Below are the elastic constant C44, mean nearest-neighbour distance and maximum zone-centre phonon frequency without LO shift of 8 crystals of space group P3m1. All values were calculated with PBE using VASP.

```
crystal     C44 (GPa)  mean nearest-neighbour distance (Å)  max. phonon at Γ, no LO shift (cm⁻¹)
Pb6TeSe5        10.09                               3.0560                                141.78
MgHg2Te2Se      11.45                               2.7450                                274.64
Cd2Hg2SeS3      13.11                               2.5966                                271.04
Zn2Cd4TeS5      16.74                               2.4882                                311.53
Mg2ZnS3         18.79                               2.4079                                375.58
In3AsP2         25.27                               2.5954                                307.30
TiAlCu          40.00                               2.6910                                285.82
AlInB2N4        72.31                               1.6941                               1125.74
```

Crystals with a higher maximum zone-centre phonon frequency without LO shift mostly have a higher elastic constant C44 as well. Against the tendency, Zn2Cd4TeS5 has a higher maximum zone-centre phonon frequency without LO shift than TiAlCu (311.53 cm⁻¹ against 285.82 cm⁻¹) and still an elastic constant C44 that is lower, 16.74 GPa against 40.00 GPa. Of the crystals in the table, 3 contain selenium. Their mean elastic constant C44 is 11.55 GPa, while the remaining ones average 34.62 GPa.